For 11 point defects in crystals that contain arsenic, the density of states near the Fermi level, change in volume per atom and distance to the site's neighbours were calculated with LDA using VASP, and the results are given below.

```
crystal     crystal structure                                              defect  DOS within 0.4 eV of the Fermi level (states/eV per atom)  change in volume (%)  mean distance to neighbours (Å)
Hf2Ru2AsP                 P-6                          Si-doped, cell of 36 atoms                                                        0.5                 -0.20                           2.6209
In2Pt10AsP               Pmmm                                               5% Ga                                                        0.3                  0.46                           2.8228
TaNbAsP                  Imm2                                              20% Ti                                                        0.3                 -0.41                           2.5183
Ga2InSbAs2               P3m1                                              25% Te                                                        0.3                  5.43                           2.8336
GaIn5As3N3               P31m                           P-doped, cell of 36 atoms                                                        0.2                 -0.57                           2.4313
In3As2N                  P3m1                                              25% Ge                                                        0.2                 -0.69                           2.6089
Zr4As5P3                   Pm                                              20% Sb                                                        0.2                  3.75                           2.8029
GaInSbAs                  R3m  14.3% Zn, +1.5% biaxial strain in the (0001) plane                                                        0.2                  0.17                           2.5739
Ga4AsN3                  P3m1                          Ge-doped, cell of 32 atoms                                                        0.1                 -0.63                           2.3288
Ga3AsPN                  P3m1                          Te-doped, cell of 24 atoms                                                        0.1                  4.54                           2.5852
Ga3SbAsP                 P3m1                          Zn-doped, cell of 24 atoms                                                        0.1                 -0.97                           2.4803
```

Of all entries, the change in volume per atom of Ga2InSbAs2 with 25% Te was largest (5.43 %), and that of Zn-doped Ga3SbAsP was smallest (-0.97 %). As a tendency, the distance to the site's neighbours was larger for crystals with a larger change in volume per atom. TaNbAsP with 20% Ti and In3As2N with 25% Ge did not follow this tendency. TaNbAsP with 20% Ti had the larger change in volume per atom of the two (-0.41 % against -0.69 %), but its distance to the site's neighbours of 2.5183 Å was smaller than the 2.6089 Å of In3As2N with 25% Ge.